# Calculated work function and mean nearest-neighbour distance of films that contain zirconium

Listed: 7 films that contain zirconium, with their work function and mean nearest-neighbour distance from PBE calculations in VASP.

| crystal | crystal structure | film | work function (eV) | mean nearest-neighbour distance (Å) |
|---|---|---|---|---|
| ZrSn2(010) | Fddd | 7.3 Å | 4.307 | 2.97 |
| ZrNb(0001) | – | 8 Å, Nb at the surface | 4.252 | 2.81 |
| ZrTa2Si6(001) | C222 | 13.4 Å | 4.124 | 2.60 |
| ZrTiTa2Si4(100) | – | 7 Å, Zr at the surface | 3.926 | 2.61 |
| ZrCS(010) | C2/m | 5.4 Å | 3.767 | 1.94 |
| ZrN(10-10) | NiAs type | 13.8 Å | 3.396 | 2.26 |
| Zr4C3N(11-20) | R-3m | 5.0 Å | 3.347 | 2.27 |

The largest work function belongs to ZrSn2(010), at 4.307 eV. The smallest belongs to Zr4C3N(11-20), at 3.347 eV. In most cases, the crystal with the larger work function also has the larger mean nearest-neighbour distance. An exception: the work function of ZrCS(010) is larger than that of Zr4C3N(11-20) (3.767 eV against 3.347 eV), but its mean nearest-neighbour distance is smaller (1.94 Å against 2.27 Å).